Table of mean nearest-neighbour distance and density for crystals of two elements

Scope: 13 crystals of two elements. Quantities: mean nearest-neighbour distance and density. Method: r2SCAN, run in VASP.

```
crystal    structure  mean nearest-neighbour distance (Å)  density (g/cm³)
CuIr3     Cu3Au type                                 2.69           19.250
GeS         wurtzite                                 2.42            3.440
SnS          WC type                                 2.92            5.155
Ta3Al5        P4/mmm                                 2.80            8.712
CaGe2      CdI2 type                                 2.70            4.453
Ti3Ag          Pm-3n                                 2.64            6.218
Li2Ga5        P4/mbm                                 2.69            5.263
Cu3Ag           C2/m                                 2.57            9.514
Cr3Rh          Pm-3n                                 2.36            8.914
Ru2Mo           C2/m                                 2.63           11.577
CoSi     zinc blende                                 2.19            4.485
Sb2Se3          Pnma                                 2.64            5.484
Si2C          C222_1                                 1.93            3.062
```

For these crystals, the density is not a useful indicator of the mean nearest-neighbour distance.